This table contains calculated minimum direct gaps for 15 crystals that contain carbon. Method: G0W0@LDA. Program: ABINIT. The calculations used structures previously relaxed with PBEsol. The mean atomic mass is not a calculated result. It follows from the chemical formula.

```
crystal      structure  mean atomic mass (u)  minimum direct gap (eV)
Be2C      antifluorite                 10.01                    5.418
SiC        zinc blende                 20.05                    5.713
SiC           wurtzite                 20.05                    5.010
MgAl2C2          P-3m1                 20.46                    3.834
CaC2            I4/mmm                 21.37                    4.242
K2PdC2           P-3m1                 41.73                    2.004
Si2PbC3           P3m1                 49.90                    1.841
Mg2Ag2CS          P4mm                 51.40                    0.681
K2PtC2           P-3m1                 59.46                    1.431
Rb2PdC2          P-3m1                 60.28                    2.155
Ge2PbC3           P3m1                 64.75                    1.295
SnC        zinc blende                 65.36                    1.454
Rb2PtC2          P-3m1                 78.01                    1.574
Cs2PdC2          P-3m1                 79.25                    2.370
Cs2PtC2          P-3m1                 96.98                    1.775
```

A larger minimum direct gap mostly goes with a lower mean atomic mass in this set. The tendency does not hold in every case. Compare Cs2PdC2 and Mg2Ag2CS: the former has the larger minimum direct gap (2.370 eV against 0.681 eV), but its mean atomic mass is higher (79.25 u against 51.40 u). Along the series K2PdC2 2.004 eV, Rb2PdC2 2.155 eV, Cs2PdC2 2.370 eV, the minimum direct gap increases at each step down the group.